### Data brief: band gap and volume per atom of crystals that contain tin

Below are band gap and volume per atom of 10 crystals that contain tin. None of the values is measured. They were computed in Quantum ESPRESSO 7.5 with rVV10. The mean atomic mass is not a calculated result. It follows from the formula.

| crystal | structure | band gap (eV) | mean atomic mass (u) | volume per atom (Å³) |
|---|---|---|---|---|
| SnSiO4 | Cmmm | 1.6 | 35 | 10.32 |
| SnO2 | Pa-3 | 0.4 | 50 | 11.61 |
| SnAs2H22C16Br6F2 | P-1 | 1.6 | 20 | 13.49 |
| CuSnO2 | P4mm | 0.0 | 54 | 15.69 |
| Ag2PdSn | Heusler | 0.0 | 110 | 18.71 |
| SnO | Pmn2_1 | 1.4 | 67 | 19.51 |
| SnS2 | CdI2 type | 0.9 | 61 | 23.41 |
| SiSn | R3m | 0.0 | 73 | 28.14 |
| Mo3SnTe8 | Pmm2 | 0.0 | 119 | 28.40 |
| Ge3SnTe2Se2 | Pm | 0.5 | 94 | 28.42 |

The volume per atom spans from 10.32 Å³ for SnSiO4 to 28.42 Å³ for Ge3SnTe2Se2. The mean atomic mass and the volume per atom tend to rise together. Crystals with a higher mean atomic mass mostly have a larger volume per atom. Compare Ag2PdSn with SnS2. The mean atomic mass of Ag2PdSn is higher, at 110 u against 61 u. The volume per atom of Ag2PdSn is smaller, at 18.71 Å³ against 23.41 Å³. This breaks the trend. Mean volume per atom: 14.28 Å³ for the 4 crystals that contain oxygen, 23.43 Å³ for all others.